### Crystals of two elements: band gaps

Below are the band gaps of 8 crystals of two elements. They were calculated with PBE. The program was CP2K 2026.2. The crystal structures had been relaxed beforehand with a different method, rev-vdW-DF2. The mean atomic mass is not a result of the calculations. It follows from the formula of each crystal.

```
crystal  structure  band gap (eV)  mean atomic mass (u)
PdCl2         C2/c           0.56                  59.1
GeSe      wurtzite           0.85                  75.8
WS2       P6_3/mmc           1.00                  82.7
PdBr2         C2/c           0.40                  88.7
NiTe          R-3m           0.00                  93.1
ReTe2    CdI2 type           0.00                 147.1
PtTe2    CdI2 type           0.00                 150.1
PtTe          R-3m           0.00                 161.3
```

In most cases, the crystal with the larger band gap has the lower mean atomic mass. WS2 and PdCl2 form an exception. WS2 has the larger band gap of the two, with 1.00 eV against 0.56 eV. Its mean atomic mass, however, is higher, with 82.7 u against 59.1 u. 4 crystals in the table contain tellurium. Their mean band gap is 0.00 eV. The mean for the other crystals is 0.70 eV.